Calculated values of formation energy and volume per atom across crystals that contain erbium

For 15 crystals that contain erbium, we report the formation energy and volume per atom as obtained from calculations with PBE, run in VASP 6.6.1. No calculation is needed for the mean atomic mass, which is obtained from the composition given by the formula.

```
crystal               formation energy (eV/atom)  mean atomic mass (u)  volume per atom (Å³)
ErCrB4 (Pbam)                              -0.69                 43.75                  9.60
ErCo3C4 (P6_3/m)                            0.43                 49.01                 10.22
ErZr2V3B5 (P6_3/mmc)                       -0.12                 50.60                 14.15
Er3V11B4 (P6/mmm)                          -0.09                 61.41                 14.41
Er2MnB4 (Ibam)                              0.03                 61.81                 14.95
ErNi4B (P6/mmm)                            -0.51                 68.81                 12.21
Er3Mn4Al4 (Immm)                           -0.17                 75.41                 18.25
Er4MnS7 (Cm)                               -2.08                 79.03                 21.48
ErCoSi (Pnma)                              -0.75                 84.76                 16.29
NdErNiP2 (P6_3mc)                          -1.35                 86.43                 19.80
ErNi2Ge (Pnma)                             -0.64                 89.32                 15.66
Er2Cr3Sn5 (C2/c)                           -0.07                108.41                 22.22
Er3Ni4Sn4 (I-43m)                          -0.42                110.13                 20.39
Dy4ErMn6In18 (I-4)                         -0.04                110.82                 24.17
Er5InNi2 (I4/mcm)                          -0.38                133.56                 23.99
```

The formation energy is highest for ErCo3C4, with 0.43 eV/atom, and lowest for Er4MnS7, with -2.08 eV/atom. The mean atomic masses do not follow the formation energies in any clear way across this set.

Not every crystal here is known to be makeable, since calculations of this kind do not settle that question, and some exist only on paper.